### Calculated Young's modulus and Poisson's ratio for a set of crystals that contain indium

For 8 crystals that contain indium, the Young's modulus and Poisson's ratio were computed with PET-MAD-S 1.6 in UPET. The table shows them.

\begin{tabular}{lrr}
\hline
crystal & Young's modulus (GPa) & Poisson's ratio \\
\hline
In4B2As3P3 (Cm) & 105.10 & 0.273 \\
InAs (zinc blende) & 61.63 & 0.314 \\
AlGa2InS6 (R3) & 84.44 & 0.349 \\
YAlIn2N4 (Cm) & 137.27 & 0.334 \\
Al2In4SbP5 (Cm) & 80.82 & 0.288 \\
AlIn2As3 (I-4m2) & 77.17 & 0.288 \\
NaInICl (P4/mmm) & 17.88 & 0.337 \\
MgIn (R-3m) & 45.83 & 0.326 \\
\hline
\end{tabular}

The Poisson's ratio ranges from 0.273 for In4B2As3P3 to 0.349 for AlGa2InS6. Across these crystals, the Poisson's ratio says little about the Young's modulus. Averaged over the 3 crystals that contain arsenic, the Poisson's ratio is 0.292, against 0.327 for the rest.

These results say nothing about whether every crystal here can be made, and some exist only on paper.